Calculated mean nearest-neighbour distance, bulk modulus and density of states near the Fermi level of crystals of two elements

Using VASP at the SOGGA11 level, we calculated the mean nearest-neighbour distance, bulk modulus and density of states near the Fermi level of 6 crystals of two elements. The results are tabulated below.

```
crystal           mean nearest-neighbour distance (Å)  bulk modulus (GPa)  DOS within 0.2 eV of the Fermi level (states/eV per atom)
ThBi (CsCl type)                               3.3401                  81                                                        1.0
TaN (rock salt)                                2.1995                 350                                                        0.4
HfN (rock salt)                                2.2606                 283                                                        0.3
TaAs (rock salt)                               2.6523                 153                                                        0.8
TaP (rock salt)                                2.5567                 171                                                        0.7
HfN (NiAs type)                                2.2640                 277                                                        0.3
```

- In the series TaN 0.4 states/eV per atom, TaP 0.7 states/eV per atom, TaAs 0.8 states/eV per atom, where only one element changes down a group, the density of states near the Fermi level rises at every step.
- As a rule, though not in every case, the bulk modulus is lower where the density of states near the Fermi level is higher.
- The tendency does not hold for TaN and HfN (NiAs type). The density of states near the Fermi level is 0.4 states/eV per atom for TaN and 0.3 states/eV per atom for HfN (NiAs type), while the bulk modulus is 350 GPa and 277 GPa respectively, so the bulk modulus of TaN is higher.